## A comparison of crystals that contain germanium by Debye temperature and elastic constant C44

My calculations with PBEsol in VASP gave the Debye temperature and elastic constant C44 of the 17 crystals that contain germanium shown in the table.

| crystal | elastic Debye temperature (K) | C44 (GPa) |
|---|---|---|
| BeGeN2 (I-42d) | 852 | 196.93 |
| SrGeO3 (cubic perovskite) | 666 | 148.74 |
| Ge3N4 (I-43d) | 618 | 150.59 |
| CaGe2PbO6 (Fm-3m) | 595 | 140.87 |
| YTaGe2O8 (I-4) | 526 | 66.92 |
| SiGe5 (I-4m2) | 382 | 63.65 |
| Si2Ge3Sn (I-4m2) | 365 | 55.37 |
| BaAlGeH (P3m1) | 346 | 43.63 |
| GeSn2S3 (P-3m1) | 323 | 58.87 |
| LiInGe (half-Heusler) | 317 | 40.20 |
| CoGe2 (fluorite) | 316 | 42.56 |
| HfPdGe (half-Heusler) | 299 | 80.04 |
| GeSn2C (P-4m2) | 297 | 51.39 |
| CaGe2 (CdI2 type) | 295 | 38.11 |
| Ta6SiGe (Pm-3) | 290 | 53.23 |
| GeSnSeS (R3m) | 274 | 40.37 |
| GeSn2Te2Se (P3m1) | 224 | 35.25 |

At the top of the range for elastic constant C44 is BeGeN2 with 196.93 GPa, and at the bottom is GeSn2Te2Se with 35.25 GPa. As far as I can see, the Debye temperature tends to be higher where the elastic constant C44 is higher, with some exceptions. I noticed at least one case that does not fit. With 53.23 GPa, the elastic constant C44 of Ta6SiGe is higher than the 40.20 GPa of LiInGe, but the Debye temperature of Ta6SiGe is lower, at 290 K against 317 K.